Calculated density, band gap, formation energy and volume per atom of crystals of space group R3 that contain sulfur

Calculations with PBE, carried out in GPAW, yielded the density, band gap, formation energy and volume per atom of the 15 crystals of space group R3 that contain sulfur shown in the table. The band gaps given by PBE tend to be smaller than measured ones.

```
crystal      density (g/cm³)  band gap (eV)  formation energy (eV/atom)  volume per atom (Å³)
Na2NbPS6                 2.3           0.53                     −0.6270                 25.97
NaLiNbSbS6               2.9           0.58                     −0.7314                 25.42
Ag3SI                    6.7           0.50                     −0.1294                 24.08
NaLiNbVS6                2.6           0.71                     −0.9224                 23.20
Na2TaNbS6                3.9           0.96                     −0.9326                 21.79
NbAlCd2S6                4.1           1.04                     −0.7535                 21.63
MnSnS3                   4.2           0.00                     −0.4440                 21.10
Li2NbSbS6                3.5           0.22                     −0.6403                 20.15
ScAlGaInS6               3.7           1.60                     −0.9699                 20.08
Fe4Te7S                  8.1           0.00                     −0.1383                 19.67
LuAl2GaS6                4.2           1.76                     −1.1016                 19.54
ScAl2GaS6                3.2           1.71                     −1.0983                 18.86
Li2NbVS6                 3.1           0.54                     −0.8502                 18.76
ScAl3Ga4S12              3.5           1.27                     −0.8723                 18.69
Fe4TeS7                  5.6           0.15                     −0.3976                 14.21
```

The 4 crystals that contain gallium have a mean band gap of 1.58 eV, against 0.48 eV for the remaining ones. A general tendency is observed for the band gap to fall as the formation energy rises. An exception is formed by Ag3SI and MnSnS3: Ag3SI has the higher formation energy (−0.1294 eV/atom against −0.4440 eV/atom), yet its band gap is larger (0.50 eV against 0.00 eV).